### Outward shift of the neighbours, defect formation energy, maximum shift of a host atom and maximum gap near the Fermi level of carbon vacancies in crystals that contain carbon

This page collects 9 carbon vacancies in crystals that contain carbon together with their outward shift of the neighbours, defect formation energy, maximum shift of a host atom and maximum gap near the Fermi level, which we calculated with PBEsol using the unnamed code.

| crystal | crystal structure | defect | mean outward shift of neighbours (Å) | defect formation energy (eV) | max. shift of a host atom (Å) | max. gap near the Fermi level (eV) |
|---|---|---|---|---|---|---|
| CsCuC2 | P4_2/mmc | C vacancy, cell of 31 atoms | -0.59 | 3.85 | 0.6 | 1.04 |
| HfSiC2 | Cm | C vacancy (site 4 of 8), cell of 31 atoms | -0.06 | 1.46 | 0.2 | 0.34 |
| SiC | P6_3mc | C vacancy (site 1 of 2), cell of 71 atoms | -0.02 | 4.14 | 0.0 | 1.30 |
| ZnCO3 | R-3c | C vacancy, cell of 39 atoms | -0.01 | 9.77 | 0.1 | 2.34 |
| Si2C3 | R3m | C vacancy (site 1 of 6), cell of 39 atoms | 0.01 | 3.43 | 0.1 | 0.20 |
| HfSi4C5 | I-4 | C vacancy (next to 4 Si), cell of 39 atoms | 0.11 | 3.45 | 0.1 | 0.98 |
| C | diamond | C vacancy, cell of 53 atoms | 0.12 | 6.23 | 0.1 | 2.01 |
| BC2N | P222_1 | C vacancy (next to 2 C and 2 N), −0.8% biaxial strain in the (010) plane, cell of 63 atoms | 0.14 | 4.83 | 0.2 | 1.40 |
| GeC3 | P-4m2 | C vacancy (next to 2 C), cell of 31 atoms | 0.32 | -0.52 | 0.3 | 0.29 |

The C vacancy in ZnCO3 shows the highest defect formation energy in this set, 9.77 eV, and the C vacancy in GeC3 the lowest, -0.52 eV. Crystals with a larger maximum gap near the Fermi level mostly have a higher defect formation energy as well, although the trend is not strict. One exception to this is the C vacancy in HfSiC2, which has a larger maximum gap near the Fermi level than the C vacancy in Si2C3 (0.34 eV against 0.20 eV), yet its defect formation energy of 1.46 eV is lower than the 3.43 eV of the C vacancy in Si2C3.

All defects here are neutral, and the energies are given for atoms exchanged with the pure elements.